This table gathers mean nearest-neighbour distance and maximum atomic spin moment for 7 crystals of space group P2. All of them came from PBEsol calculations run in VASP 6.6.1.

| crystal | mean nearest-neighbour distance (Å) | max. spin moment of an atom (μB) |
|---|---|---|
| MgCuW2O8 | 1.883 | 0.62 |
| HfTiV2O8 | 1.917 | 1.05 |
| Hf2TiRuO8 | 1.958 | 1.40 |
| HfTi2WO8 | 1.960 | 0.67 |
| VSn3O8 | 1.974 | 0.94 |
| ZrHfCoNi3Si4 | 2.360 | 0.51 |
| Co3Ir4Ru | 2.594 | 1.19 |

No clear link between the maximum atomic spin moment and the mean nearest-neighbour distance emerged from these values. The mean nearest-neighbour distance ranged from 1.883 Å for MgCuW2O8 to 2.594 Å for Co3Ir4Ru. These results did not reveal which crystals could be made in practice. Some of them existed only on paper.